The following table holds calculated values. It gives the density of states at the Fermi level and Fermi velocity for 9 crystals of two elements. The calculations used WC in FLEUR MaX-R8.1. All structures had already been relaxed with PBEsol. This is a different method from the one used for the values. The mean atomic mass is fixed by the composition. It was not calculated.

\begin{tabular}{lrrrr}
\hline
crystal & structure & DOS at the Fermi level (states/eV per atom) & mean Fermi velocity (×10⁵ m/s) & mean atomic mass (u) \\
\hline
MgSc & CsCl type & 1.338 & 3.09 & 34.63 \\
NiSi2 & fluorite & 0.294 & 6.69 & 38.29 \\
Al3Sn & C2/m & 0.435 & 11.16 & 49.91 \\
AlAs & rock salt & 0.399 & 7.36 & 50.95 \\
Ti3Zn & Cu3Au type & 0.954 & 2.00 & 52.25 \\
NiCu & P4/nmm & 1.296 & 2.26 & 61.12 \\
InS & rock salt & 0.527 & 7.54 & 73.44 \\
HfN & wurtzite & 0.707 & 4.26 & 96.25 \\
AlW3 & Fm-3m & 0.846 & 4.67 & 144.63 \\
\hline
\end{tabular}

In most cases, the crystal with the higher density of states at the Fermi level has the lower Fermi velocity. MgSc and Ti3Zn form an exception. MgSc has the higher density of states at the Fermi level of the two, with 1.338 states/eV per atom against 0.954 states/eV per atom. Its Fermi velocity, however, is higher, with 3.09 ×10⁵ m/s against 2.00 ×10⁵ m/s. Among these crystals, the density of states at the Fermi level is highest for MgSc (1.338 states/eV per atom). It is lowest for NiSi2 (0.294 states/eV per atom).